## Comparing density, volume per atom and minimum direct gap in crystals of three elements

Let me start with what is in the table: 8 crystals of three elements and their density, volume per atom and minimum direct gap, each value from a GPAW 26.7.0 calculation with LDA.

```
crystal	structure	density (g/cm³)	volume per atom (Å³)	minimum direct gap (eV)
AlBAs2	R3m	4.396	17.720	0.67
Ga3AsP2	P3m1	4.605	20.796	1.19
SrAs2O6	P-31m	5.040	12.207	3.99
Al2SeS	P3m1	3.077	22.263	2.27
GaInO3	R3c	7.144	10.810	1.92
Li2ICl	R-3m	3.634	20.131	3.16
Ga3AlAs4	I-42m	4.977	22.346	0.82
Sr2IN	R-3m	5.202	25.228	1.79
```

Here the density doesn't say much about the volume per atom, and the two don't line up in any clear way. Divide the mean atomic mass by the volume per atom and you have the density. In u and Å³, a factor of 1.6605 turns that into g/cm³. On average, the 3 crystals that contain gallium come to a density of 5.575 g/cm³, while the remaining crystals average 4.270 g/cm³. A pair worth pointing out is SrAs2O6 and Ga3AlAs4, whose density is nearly equal at 5.040 g/cm³ and 4.977 g/cm³ while their volume per atom clearly isn't, at 12.207 Å³ and 22.346 Å³. Keep in mind that volumes from LDA are usually a bit smaller than measured ones, which makes the densities slightly too high.